### Point defects in crystals that contain oxygen and their change in volume per atom and maximum atomic spin moment

The numbers below are calculated, not measured. They give change in volume per atom and maximum atomic spin moment for 12 point defects in crystals that contain oxygen, from PBE runs in VASP.

| crystal | crystal structure | defect | change in volume (%) | max. spin moment of an atom (μB) |
|---|---|---|---|---|
| CaLa2RuO6 | R-3 | Fe-doped, cell of 40 atoms | −1.458 | 1.610 |
| NiO | rock salt | Al-doped, cell of 32 atoms | 0.260 | 1.506 |
| SrTiO3 | cubic perovskite | 12.5% V | −0.625 | 0.740 |
| CaPtB2O6 | R-3 | 12.5% Si | 1.815 | 0.578 |
| Be3CuO4 | Amm2 | Cl-doped, cell of 32 atoms | 5.186 | 0.489 |
| Y3TaO7 | Cmcm | 8.33% Zr | −1.346 | 0.436 |
| MgZnGeO4 | C2/m | 6.25% N | 0.336 | 0.382 |
| Li3Cu2O4 | C2/m | 16.7% Ni | −2.470 | 0.299 |
| Li2Al3AgO6 | C2/m | Zn-doped, cell of 36 atoms | 2.889 | 0.253 |
| AlGaO3 | C2/m | 25% Mg | 1.338 | 0.158 |
| GaCuO2 | P6_3/mmc | 12.5% Zn | 0.657 | 0.106 |
| NaLiNb2O6 | R3 | 12.5% Ti | −0.398 | 0.090 |

For maximum atomic spin moment, Fe-doped CaLa2RuO6 is at the top with 1.610 μB. NaLiNb2O6 with 12.5% Ti is at the bottom with 0.090 μB. I looked for a relation between maximum atomic spin moment and change in volume per atom. In this table there isn't a clear one.